### Electron affinity, ionisation energy and surface energy of films that contain silicon from calculation

This table holds calculated values, not measured ones: the electron affinity, ionisation energy and surface energy of 17 films that contain silicon, obtained with PBE in Quantum ESPRESSO 7.5.

| crystal | crystal structure | film | electron affinity (eV) | ionisation energy (eV) | surface energy (J/m²) |
|---|---|---|---|---|---|
| SnSiO4(100) | Pmn2_1 | 4.5 Å | 6.868 | 6.9 | 1.361 |
| Si6GeC(010) | Cm | 3.7 Å | 4.354 | 5.0 | 0.907 |
| SiO2(0001) | P3_121 | 11.0 Å | 4.670 | 8.4 | 2.192 |
| SiC(10-10) | NiAs type | 5.0 Å | 5.770 | 5.8 | 2.597 |
| Al2Ga2SiO8(001) | C2/m | 15.0 Å | 4.934 | 6.6 | 1.526 |
| HfSiC2(11-20) | P3m1 | 6.6 Å | 2.860 | 3.8 | 1.493 |
| Na6SiTe(11-20) | P-6m2 | 10.6 Å | 2.502 | 2.5 | 0.218 |
| ZrSiC2(11-20) | P6_3mc | 8.3 Å | 2.727 | 3.7 | 1.055 |
| CaAl2SiPb(11-20) | P3m1 | 6.5 Å | 3.878 | 3.9 | 0.586 |
| Si5Ge2C(100) | I-4 | 13.2 Å | 4.417 | 4.8 | 1.326 |
| MgSiAs2(010) | Pna2_1 | 12.6 Å | 3.956 | 5.3 | 0.494 |
| Si2GeC(11-20) | R3m | 3.4 Å | 4.210 | 4.8 | 0.437 |
| HfSiO4(001) | I4_1/a | 7.9 Å | 2.737 | 7.4 | 0.881 |
| Zr2Pt2SiGe(11-20) | R3m | 8.7 Å | 3.854 | 3.9 | 1.903 |
| Ti3Pt3SiGe2(11-20) | P3m1 | 8.4 Å | 4.224 | 4.2 | 1.937 |
| WSiC2(11-20) | R3m | 6.2 Å | 4.585 | 4.7 | 1.934 |
| NbSi2BiO8(100) | I-4m2 | 6.9 Å | 4.524 | 6.7 | 0.411 |

On the whole, the ionisation energy is higher where the electron affinity is larger, though not in every case. The tendency does not hold for WSiC2(11-20) and HfSiO4(001). The electron affinity of WSiC2(11-20) is 4.585 eV and that of HfSiO4(001) is 2.737 eV, but the ionisation energy of WSiC2(11-20), 4.7 eV, is lower than the 7.4 eV of HfSiO4(001).